Crystals that contain tellurium: volume per atom, effective electron mass, effective hole mass and density

For 9 crystals that contain tellurium, we calculated the volume per atom, effective electron mass, effective hole mass and density with LDA, using SIESTA. The results are collected in the table below.

| crystal | structure | volume per atom (Å³) | electron mass (mₑ) | hole mass (mₑ) | density (g/cm³) |
|---|---|---|---|---|---|
| Ga2Cu2TeS3 | C2 | 19.94 | 0.118 | 0.28 | 5.1 |
| Mg2Al2Te2S3 | P-3m1 | 23.30 | 0.310 | 0.34 | 3.6 |
| Al2CuAsTe2 | I-4m2 | 25.06 | 0.218 | 0.25 | 4.9 |
| Mg2In2Te2S3 | P-3m1 | 25.30 | 0.273 | 0.24 | 4.6 |
| Cd4TeSe2S | Cm | 27.86 | 0.059 | 0.15 | 5.7 |
| Zn3Cd3Te5S | Cm | 28.71 | 0.081 | 0.19 | 5.8 |
| AlAuTe2 | I-42d | 29.05 | 0.045 | 0.11 | 6.8 |
| ZnCdTe2 | P3m1 | 30.46 | 0.073 | 0.19 | 5.9 |
| Al2CdTe4 | I-4 | 30.81 | 0.286 | 0.27 | 5.2 |

Of all entries, Al2CdTe4 has the largest volume per atom (30.81 Å³), while Ga2Cu2TeS3 has the smallest (19.94 Å³). As a rule, the volume per atom tends to be larger where the density is higher.

Against the tendency, the volume per atom of Ga2Cu2TeS3 is smaller than that of Mg2In2Te2S3 (19.94 Å³ against 25.30 Å³), even though Ga2Cu2TeS3 has the higher density (5.1 g/cm³ against 4.6 g/cm³). Density is the mean atomic mass divided by the volume per atom. With the mass in u and the volume in Å³, multiplying by 1.6605 gives the density in g/cm³. Ga2Cu2TeS3 and Al2CdTe4 have nearly the same density (5.1 g/cm³ and 5.2 g/cm³), but clearly different volume per atom: 19.94 Å³ against 30.81 Å³. The mean volume per atom is 29.46 Å³ among the 4 crystals that contain cadmium and 24.53 Å³ among all others.